# Computed mean nearest-neighbour distance and surface energy for a set of films with (100) faces

For 13 films with (100) faces, the mean nearest-neighbour distance and surface energy were calculated with SevenNet-0, using SevenNet, and are listed below.

| crystal | crystal structure | film | mean nearest-neighbour distance (Å) | surface energy (J/m²) |
|---|---|---|---|---|
| SiSn(100) | I-4m2 | 16.1 Å | 2.8083 | 0.2 |
| Sr4As2O(100) | I4/mmm | 4.8 Å | 2.7227 | 0.5 |
| GaIn2P3(100) | Imm2 | 6.1 Å | 2.4350 | 0.6 |
| ZrTiO4(100) | I-4m2 | 7.8 Å | 1.9295 | 0.6 |
| TiIrO4(100) | I-4m2 | 5.8 Å | 1.9158 | 0.7 |
| SrCu2O3(100) | Cmmm | 7.8 Å | 2.0054 | 0.7 |
| MnO2(100) | rutile | 8.9 Å | 1.8826 | 1.0 |
| Co2SiGe(100) | P2_1 | 4.5 Å | 2.3447 | 1.0 |
| TiNbSi2Ge2(100) | C2 | 8.5 Å | 2.6151 | 1.1 |
| MoSiGe(100) | I4mm | 4.9 Å | 2.5862 | 1.3 |
| HfO2(100) | P4_2/nmc | 8.8 Å | 2.0676 | 1.4 |
| MgPd2Pt5(100) | I4/mmm | 9.7 Å | 2.7334 | 1.6 |
| Co3Pd(100) | Imm2 | 6.4 Å | 2.4141 | 2.1 |

The surface energy is highest for Co3Pd(100), at 2.1 J/m², and lowest for SiSn(100), at 0.2 J/m². In this set, the mean nearest-neighbour distance does not follow the surface energy in any clear way.